### Results for crystals with the Heusler structure that contain silver: elastic constant C44, lattice parameter a and density

Below are 14 crystals with the Heusler structure that contain silver. For each, the elastic constant C44, lattice parameter a and density were calculated with PET-OMat-S, using UPET 0.3.1.

```
crystal  C44 (GPa)  a (Å)  density (g/cm³)
Ni2AgGe        1.6  5.968              9.3
TiGa2Ag       19.5  6.449              7.3
TbGaAg2       24.2  6.845              9.2
Li2AgBi       27.3  6.752              7.1
Li2TlAg       27.4  6.608              7.5
MgCd2Ag       35.8  6.846              7.4
MgScAg2       36.1  6.760              6.1
NiAg2Sn       44.7  6.521              9.4
InAg2Au       44.7  6.709             11.6
Li2AlAg       45.8  6.274              4.0
Cu2AgSn       47.4  6.365              9.1
ScInAg2       54.9  6.797              7.9
Al2NiAg       61.0  6.090              6.5
InNi2Ag       80.3  6.174              9.6
```

The elastic constant C44 reaches its maximum for InNi2Ag and its minimum for Ni2AgGe. The two values are 80.3 GPa and 1.6 GPa. In this table, the elastic constant C44 and the lattice parameter a show no clear relation.